Crystals of two elements: maximum zone-centre phonon frequency without LO shift, density of states near the Fermi level and minimum optical phonon frequency

Below are 9 crystals of two elements, each with its maximum zone-centre phonon frequency without LO shift, density of states near the Fermi level and minimum optical phonon frequency as calculated with PBEsol in GPAW.

```
crystal   structure  max. phonon at Γ, no LO shift (cm⁻¹)  DOS within 0.2 eV of the Fermi level (states/eV per atom)  min. optical phonon at Γ (cm⁻¹)
WSe2       P4_2/mnm                                 294.8                                                       0.61                            -49.5
Co5Pd        P4/mmm                                 274.0                                                       1.12                            107.5
NbCo3    Cu3Au type                                 268.4                                                       0.97                            193.5
NbMo2         P-3m1                                 240.1                                                       0.54                            203.5
PtGe4        P4/nbm                                 203.3                                                       0.40                             70.5
MnSe      NiAs type                                 191.9                                                       0.79                            102.6
PtSn      NiAs type                                 190.6                                                       0.37                             77.4
InAg        WC type                                 158.0                                                       0.28                             75.3
SnTe2     CdI2 type                                 145.4                                                       0.54                            104.2
```

The density of states near the Fermi level ranges from 0.28 states/eV per atom for InAg up to 1.12 states/eV per atom for Co5Pd. Crystals with a higher maximum zone-centre phonon frequency without LO shift mostly have a higher density of states near the Fermi level too. Compare WSe2 and NbCo3. The maximum zone-centre phonon frequency without LO shift of WSe2 is higher, 294.8 cm⁻¹ against 268.4 cm⁻¹, but its density of states near the Fermi level is lower: 0.61 states/eV per atom against 0.97 states/eV per atom. The maximum zone-centre phonon frequency without LO shift of MnSe is 191.9 cm⁻¹, that of PtSn 190.6 cm⁻¹, close to each other. Yet the density of states near the Fermi level is 0.79 states/eV per atom for MnSe and 0.37 states/eV per atom for PtSn.

In the table, imaginary phonon frequencies are listed as negative numbers. So any row with a negative value describes a structure that is not stable in this form.